### Density and volume per atom computed for a set of crystals that contain nickel

The density and volume per atom of 8 crystals that contain nickel were computed at the SevenNet-0 level with SevenNet 0.13.0. The table below collects the results. Unlike the other columns, the mean atomic mass was obtained from the formula alone.

\begin{tabular}{lrrr}
\hline
crystal & density (g/cm³) & mean atomic mass (u) & volume per atom (Å³) \\
\hline
LiNiF4 (Cmmm) & 3.7 & 23.6 & 10.67 \\
LaNiSi2 (Cmcm) & 5.8 & 63.4 & 18.05 \\
Ni2PdRuGe4 (Pm) & 8.6 & 76.9 & 14.85 \\
CeZrNi4 (F-43m) & 8.8 & 77.7 & 14.70 \\
NiRh (WC type) & 10.6 & 80.8 & 12.71 \\
NiPdPt2Si2Ge2 (Pm) & 10.3 & 94.6 & 15.32 \\
GaNi2Bi (Pmn2\_1) & 10.1 & 99.0 & 16.22 \\
FeCoNi2PdPt3 (Pmm2) & 14.3 & 115.5 & 13.38 \\
\hline
\end{tabular}

In these results, volume per atom and mean atomic mass did not appear to be related in any clear way. LaNiSi2 had the largest volume per atom in the table (18.05 Å³), and LiNiF4 had the smallest volume per atom (10.67 Å³).